# Values of density and volume per atom in crystals of two elements

The table lists the density and volume per atom of 7 crystals of two elements, calculated with revPBE+D3(BJ) in VASP. No calculation is involved in the mean atomic mass. It is fixed by the formula.

\begin{tabular}{lrrrr}
\hline
crystal & structure & mean atomic mass (u) & density (g/cm³) & volume per atom (Å³) \\
\hline
HgTe & rock salt & 164.09 & 10.07 & 27.1 \\
NbTe & WC type & 110.25 & 8.99 & 20.4 \\
NaCl & CsCl type & 29.22 & 2.39 & 20.3 \\
WGe & rock salt & 128.24 & 12.90 & 16.5 \\
WS & CsCl type & 107.95 & 13.81 & 13.0 \\
TiH & wurtzite & 24.44 & 4.30 & 9.4 \\
MgO & rock salt & 20.15 & 3.65 & 9.2 \\
\hline
\end{tabular}

- The volume per atom ranges from 9.2 Å³ for MgO to 27.1 Å³ for HgTe.
- Across the table, volume per atom and mean atomic mass largely rise together.
- NbTe and WGe do not follow this: NbTe has the larger volume per atom (20.4 Å³ against 16.5 Å³), but its mean atomic mass is lower (110.25 u against 128.24 u).
- A similar volume per atom does not imply a similar mean atomic mass: NbTe has 20.4 Å³ and 110.25 u, NaCl has 20.3 Å³ and 29.22 u.